In a series of VASP calculations with PBEsol, the volume per atom and minimum direct gap were determined for 12 crystals of space group I-4m2 that contain germanium, and the table summarizes the outcome.

```json
[
  {"crystal": "TiGeO4", "volume per atom (Å³)": 11.06, "minimum direct gap (eV)": 2.633},
  {"crystal": "NbAlSiGeO8", "volume per atom (Å³)": 10.15, "minimum direct gap (eV)": 3.753},
  {"crystal": "SiGe4", "volume per atom (Å³)": 22.16, "minimum direct gap (eV)": 0.285},
  {"crystal": "Si4Ge", "volume per atom (Å³)": 20.53, "minimum direct gap (eV)": 0.396},
  {"crystal": "Si9Ge", "volume per atom (Å³)": 20.30, "minimum direct gap (eV)": 0.403},
  {"crystal": "ZrGeO4", "volume per atom (Å³)": 12.46, "minimum direct gap (eV)": 3.391},
  {"crystal": "ZrHfGe2O8", "volume per atom (Å³)": 11.62, "minimum direct gap (eV)": 4.236},
  {"crystal": "GeSnO4", "volume per atom (Å³)": 12.17, "minimum direct gap (eV)": 1.837},
  {"crystal": "YTaGe2O8", "volume per atom (Å³)": 11.84, "minimum direct gap (eV)": 3.733},
  {"crystal": "SiGe9", "volume per atom (Å³)": 22.46, "minimum direct gap (eV)": 0.256},
  {"crystal": "Si4GeC5", "volume per atom (Å³)": 10.69, "minimum direct gap (eV)": 1.449},
  {"crystal": "ScTaSiGeO8", "volume per atom (Å³)": 10.81, "minimum direct gap (eV)": 4.141}
]
```

Crystals with a larger minimum direct gap tend to have a smaller volume per atom, although the trend is not strict. Not all crystals follow the trend, as YTaGe2O8 and Si4GeC5 show. The minimum direct gap is larger for YTaGe2O8 (3.733 eV versus 1.449 eV), but the volume per atom of YTaGe2O8, 11.84 Å³, is larger than that of Si4GeC5, 10.69 Å³.

In the results for ZrHfGe2O8 and NbAlSiGeO8, the expected ordering is broken once more, as the volume per atom of ZrHfGe2O8, 11.62 Å³, is larger than the 10.15 Å³ of NbAlSiGeO8, even though ZrHfGe2O8 has the larger minimum direct gap, with 4.236 eV compared with 3.753 eV. The mean volume per atom amounts to 11.44 Å³ among the 7 crystals that contain oxygen and to 19.23 Å³ among the remaining ones.